Results for point defects in crystals that contain oxygen: maximum gap near the Fermi level, distance to the site's neighbours and change in volume per atom

Listed in the table are the maximum gap near the Fermi level, distance to the site's neighbours and change in volume per atom of 11 point defects in crystals that contain oxygen, computed with PBEsol using the VASP code.

```
crystal    crystal structure                      defect  max. gap near the Fermi level (eV)  mean distance to neighbours (Å)  change in volume (%)
WO3                   P6/mmm                    11.1% Nb                                 0.7                             1.96                   1.0
BiFeO3                   R3c  Mn-doped, cell of 30 atoms                                 0.5                             1.96                  -0.4
MgZnO2                    Cm                    16.7% Cu                                 0.9                             1.98                  -0.3
ScInO3                   R3c  Ga-doped, cell of 40 atoms                                 2.9                             2.06                  -1.5
Ba2ZrTiO6               P4mm  Sn-doped, cell of 40 atoms                                 2.6                             2.06                   0.7
ZnCu2O4             I4_1/amd  In-doped, cell of 28 atoms                                 0.3                             2.07                   2.5
ZrO2                P4_2/nmc  Pb-doped, cell of 24 atoms                                 2.6                             2.11                   2.1
HfCdO3                   R3c  In-doped, cell of 30 atoms                                 2.3                             2.16                   1.0
Mg2Zn3O5                  Cm                    16.7% Au                                 0.9                             2.24                   1.8
Zr3HfO8                P-42m                     16.7% Y                                 4.1                             2.27                   1.9
Ta2O5                   Cmmm                      10% Cl                                 2.6                             2.39                   6.1
```

The change in volume per atom ranges from -1.5 % for Ga-doped ScInO3 up to 6.1 % for Ta2O5 with 10% Cl. If you sort the table by distance to the site's neighbours, you will find that a larger distance to the site's neighbours generally means a larger change in volume per atom. Ga-doped ScInO3 and WO3 with 11.1% Nb are an example that does not fit. Although the distance to the site's neighbours of Ga-doped ScInO3 is larger (2.06 Å, versus 1.96 Å for WO3 with 11.1% Nb), its change in volume per atom is smaller (-1.5 %, versus 1.0 %). Compare Ga-doped ScInO3 and In-doped ZnCu2O4. Their distance to the site's neighbours is very similar, 2.06 Å against 2.07 Å, while the change in volume per atom is -1.5 % for Ga-doped ScInO3 and 2.5 % for In-doped ZnCu2O4.